## The density and mean nearest-neighbour distance of crystals of space group Imma from calculation

Calculated values of density and mean nearest-neighbour distance for 12 crystals of space group Imma are collected in the table. All calculations used MACE-MPA-0 and were run in MACE 0.3.16.

| crystal | density (g/cm³) | mean nearest-neighbour distance (Å) |
|---|---|---|
| TaW | 17.78 | 2.77 |
| AuPd | 15.09 | 2.86 |
| ZrTaC2 | 10.22 | 2.27 |
| InCu | 8.14 | 2.65 |
| KHg2 | 7.07 | 3.31 |
| LaLuZr2O7 | 6.63 | 2.16 |
| ScGaN2 | 5.54 | 2.18 |
| SrZrO3 | 5.22 | 2.20 |
| CaCeZr2O7 | 5.16 | 2.16 |
| MgAlInO4 | 4.75 | 2.00 |
| CaTiO3 | 3.92 | 2.04 |
| LiVGaS4 | 3.25 | 2.39 |

Ordered by density, the crystals fall roughly into the same order of mean nearest-neighbour distance. One departure from this trend concerns LaLuZr2O7 and LiVGaS4. Although the density of LaLuZr2O7 is higher (6.63 g/cm³ versus 3.25 g/cm³), its mean nearest-neighbour distance is smaller (2.16 Å versus 2.39 Å). TaW has the highest density in the table, at 17.78 g/cm³, and LiVGaS4 the lowest, at 3.25 g/cm³.